Calculations with r2SCAN0 in VASP gave the band gap and maximum atomic spin moment of 8 crystals that contain fluorine, which the table reports. The crystal structures were relaxed beforehand with r2SCAN. The calculations do not determine the mean atomic mass, which the formula gives.

| crystal | mean atomic mass (u) | band gap (eV) | max. spin moment of an atom (μB) |
|---|---|---|---|
| NiF2 (P4_2/mnm) | 32.2 | 7.88 | 1.82 |
| K4Mg3NiF12 (Im-3m) | 25.8 | 8.75 | 1.82 |
| K2MgNiF6 (P4/mmm) | 27.5 | 7.89 | 1.83 |
| K4MgNi3F12 (Im-3m) | 29.2 | 7.32 | 1.84 |
| KNiF3 (cubic perovskite) | 31.0 | 7.31 | 1.85 |
| CoF2 (P4_2/mnm) | 32.3 | 6.54 | 2.81 |
| FeF2 (P4_2/mnm) | 31.3 | 4.75 | 3.75 |
| MnF2 (P4_2/mnm) | 31.0 | 6.14 | 4.66 |

The mean maximum atomic spin moment is 1.83 μB among the 5 crystals that contain nickel and 3.74 μB among the others. The maximum atomic spin moment and the band gap tend to move in opposite directions: where the maximum atomic spin moment is larger, the band gap is mostly smaller. Compared with NiF2, K2MgNiF6 has a larger maximum atomic spin moment (1.83 μB against 1.82 μB) but a band gap that is larger (7.89 eV against 7.88 eV). This pair runs against the tendency.